**Work function, density of states near the Fermi level and surface energy across a set of films that contain tungsten**

The table lists work function, density of states near the Fermi level and surface energy for 10 films that contain tungsten. All values were calculated with PBE in GPAW.

```
crystal,crystal structure,film,work function (eV),DOS within 0.2 eV of the Fermi level (states/eV per atom),surface energy (J/m²)
CrW4(0001),R-3m,13.5 Å,4.172,0.7,3.70
W4Mo(110),C2/m,12.7 Å,4.418,0.7,3.50
TaWN2(11-20),P-6m2,4.4 Å,4.034,0.9,2.45
HfWN2(11-20),P-6m2,8.8 Å,4.194,0.5,2.32
WN(11-20),WC type,11.5 Å,4.464,0.5,1.68
WO2(100),rutile,12.5 Å,5.890,0.3,1.46
NbWO4(100),Cmmm,3.5 Å,5.959,0.6,1.25
WAs2(110),C2/m,6.2 Å,4.782,0.6,1.07
GaW4S8(001),F-43m,9.8 Å,4.626,0.4,0.39
HfWTe8(100),P422,6.6 Å,4.564,0.7,0.13
```

The highest surface energy in the table is that of CrW4(0001), 3.70 J/m². The lowest is that of HfWTe8(100), 0.13 J/m². The data show an inverse tendency. A larger work function generally comes with a lower surface energy.

Compare WO2(100) with HfWTe8(100). The work function is 5.890 eV for WO2(100) and 4.564 eV for HfWTe8(100), so it is larger for WO2(100). The surface energy is 1.46 J/m² for WO2(100) and 0.13 J/m² for HfWTe8(100), which is higher for WO2(100). The work function is almost equal for W4Mo(110) (4.418 eV) and WN(11-20) (4.464 eV). The surface energy, however, is 3.50 J/m² for the first and 1.68 J/m² for the second.